# Crystals of four elements: density and Debye temperature

The table lists the density and Debye temperature of 14 crystals of four elements, calculated with r2SCAN in the unnamed code. The mean atomic mass follows directly from the composition and is not a calculated quantity.

```
crystal       structure  density (g/cm³)  elastic Debye temperature (K)  mean atomic mass (u)
Sc4AlInN6          C2/m              5.1                         795.02                  33.8
ZrTiNi2Ge2        P-4m2              7.0                         471.41                  67.0
TiMnCo4Sn2       P4/nmm              8.8                         448.88                  72.0
Al4SbAsP2            Cm              3.3                         424.45                  45.8
Ti2NiPtGe2        P-4m2              8.5                         400.24                  82.5
GaInAsP      I2_12_12_1              5.0                         325.72                  72.6
Mn2CdReGe2         Cccm              8.6                         324.59                  92.3
GeSnSeS3           C2/m              4.5                         307.38                  61.1
Sc4Au4Ge3Sn       P-43m              8.7                         282.45                 108.7
AlIn3Sb3P           R3m              5.1                         241.59                  96.0
Y3ScPt4Bi4        P-43m             10.9                         237.07                 160.7
ZnCd3Te2Se2        Fmm2              5.6                         186.70                 102.0
KNaAl2Te4          I422              4.2                         186.10                  78.3
In2AgBiSe2        I-4m2              6.2                         159.45                 117.4
```

Where the mean atomic mass is higher, the Debye temperature is usually lower. Sc4Au4Ge3Sn and KNaAl2Te4 do not follow this: Sc4Au4Ge3Sn has the higher mean atomic mass (108.7 u against 78.3 u), but its Debye temperature is higher (282.45 K against 186.10 K).

Ti2NiPtGe2 versus GeSnSeS3 is a further counterexample: the mean atomic mass is higher for Ti2NiPtGe2 (82.5 u against 61.1 u), whereas the Debye temperature is higher for Ti2NiPtGe2 (400.24 K against 307.38 K). Of all entries, the Debye temperature is highest for Sc4AlInN6, at 795.02 K, and lowest for In2AgBiSe2, at 159.45 K. Splitting the table into the 3 crystals that contain selenium and the rest gives mean Debye temperatures of 217.84 K and 376.14 K.